**Calculated defect formation energy and maximum shift of a host atom of lanthanum interstitials**

Below are the defect formation energy and maximum shift of a host atom of 8 lanthanum interstitials. They were calculated, not measured. The method was PET-OMat-S, and the program was UPET.

| crystal | crystal structure | defect | defect formation energy (eV) | max. shift of a host atom (Å) |
|---|---|---|---|---|
| La2O3 | P-3m1 | La interstitial, −1% biaxial strain in the (0001) plane, cell of 31 atoms | 5.61 | 0.3 |
| La4Sb3 | I-43d | La interstitial, cell of 29 atoms | 2.27 | 0.3 |
| LaFeSi | P4/nmm | La interstitial, cell of 25 atoms | 2.78 | 0.3 |
| La2MnSb4 | P-4m2 | La interstitial, cell of 29 atoms | 0.48 | 0.3 |
| LaSe | rock salt | La interstitial, cell of 33 atoms | 8.99 | 0.4 |
| LaNiSi | I4_1md | La interstitial, cell of 31 atoms | 2.71 | 0.5 |
| LaAl3Au | I4mm | La interstitial, cell of 26 atoms | 4.61 | 0.8 |
| La3AgSiS7 | P6_3 | La interstitial, cell of 25 atoms | 0.87 | 1.1 |

A crystal's maximum shift of a host atom gives no clear hint of its defect formation energy in this set.

Each defect is neutral. Its energy counts exchanged atoms against the pure elements.